Computed mean nearest-neighbour distance, minimum direct gap and effective hole mass across crystals of space group Cm

We report the mean nearest-neighbour distance, minimum direct gap and effective hole mass of 11 crystals of space group Cm. The values were obtained from PBE+D3 calculations in CP2K.

| crystal | mean nearest-neighbour distance (Å) | minimum direct gap (eV) | hole mass (mₑ) |
|---|---|---|---|
| Cd4B3SbO10 | 1.6681 | 2.67 | 2.7 |
| MgZn3S4 | 2.3487 | 2.30 | 0.5 |
| LuGa3O6 | 1.9124 | 2.11 | 0.9 |
| Al2GaAs2P | 2.4093 | 1.68 | 0.2 |
| Cd2SbPS6 | 2.3148 | 1.39 | 0.8 |
| AlGa3AsP3 | 2.3793 | 1.35 | 0.2 |
| MgZn3O4 | 1.9917 | 1.24 | 0.6 |
| MgZn3Te4 | 2.6732 | 1.22 | 0.3 |
| Sn4SeS7 | 2.6173 | 1.09 | 0.8 |
| Al6Sb5As | 2.6167 | 0.86 | 0.2 |
| AlGaInAs3 | 2.4982 | 0.40 | 0.1 |

Of all crystals listed, Cd4B3SbO10 has the largest minimum direct gap (2.67 eV), while AlGaInAs3 has the smallest minimum direct gap (0.40 eV). In most cases, the crystals with the larger minimum direct gap have the smaller mean nearest-neighbour distance.

The tendency does not hold for Al2GaAs2P and MgZn3O4. Although Al2GaAs2P has a larger minimum direct gap, 1.68 eV compared with 1.24 eV, its mean nearest-neighbour distance of 2.4093 Å is larger than the 1.9917 Å of MgZn3O4. The 3 crystals that contain oxygen have a mean minimum direct gap of 2.01 eV, compared with 1.29 eV for the others. MgZn3O4 and MgZn3Te4 have nearly the same minimum direct gap, 1.24 eV and 1.22 eV, but their mean nearest-neighbour distance differs clearly, 1.9917 Å against 2.6732 Å.